### Change in volume per atom, distance to the site's neighbours and substitution energy of tin-doped crystals

The table lists change in volume per atom, distance to the site's neighbours and substitution energy for 10 tin-doped crystals, calculated with SevenNet-l3i5 in SevenNet 0.13.0.

| crystal | crystal structure | defect | change in volume (%) | mean distance to neighbours (Å) | substitution energy (eV) |
|---|---|---|---|---|---|
| Al2Ir | P4/mmm | Sn-doped, cell of 24 atoms | -2.44 | 2.947 | -0.151 |
| PbS | rock salt | Sn-doped, cell of 32 atoms | -0.48 | 2.965 | 0.296 |
| InAlN2 | I-42d | Sn-doped, cell of 32 atoms | 0.37 | 2.174 | 0.622 |
| GaInP2 | Pmn2_1 | Sn-doped, −2.25% biaxial strain in the (001) plane, cell of 32 atoms | 1.01 | 2.532 | 0.848 |
| Al2Pt | antifluorite | Sn-doped, cell of 24 atoms | 1.32 | 2.691 | 0.519 |
| WP2 | Cmc2_1 | Sn-doped, cell of 36 atoms | 1.67 | 2.449 | 1.588 |
| BaCu4As2 | R-3m | Sn-doped, cell of 28 atoms | 1.86 | 2.689 | 0.505 |
| ZnTe | zinc blende | Sn-doped, cell of 32 atoms | 1.94 | 2.952 | 0.947 |
| TiTaSi4 | Amm2 | Sn-doped, cell of 30 atoms | 2.05 | 2.692 | 1.212 |
| ScAlGa2N4 | P-42m | Sn-doped, cell of 32 atoms | 2.79 | 2.126 | 3.299 |

A higher substitution energy is mostly found in crystals whose change in volume per atom is larger. An exception: Sn-doped BaCu4As2 has a larger change in volume per atom than Sn-doped GaInP2 (1.86 % against 1.01 %), while its substitution energy is lower (0.505 eV against 0.848 eV). Of all crystals here, Sn-doped ScAlGa2N4 has the highest substitution energy and Sn-doped Al2Ir the lowest.

Neutral defects only. Atoms are exchanged with the pure elements.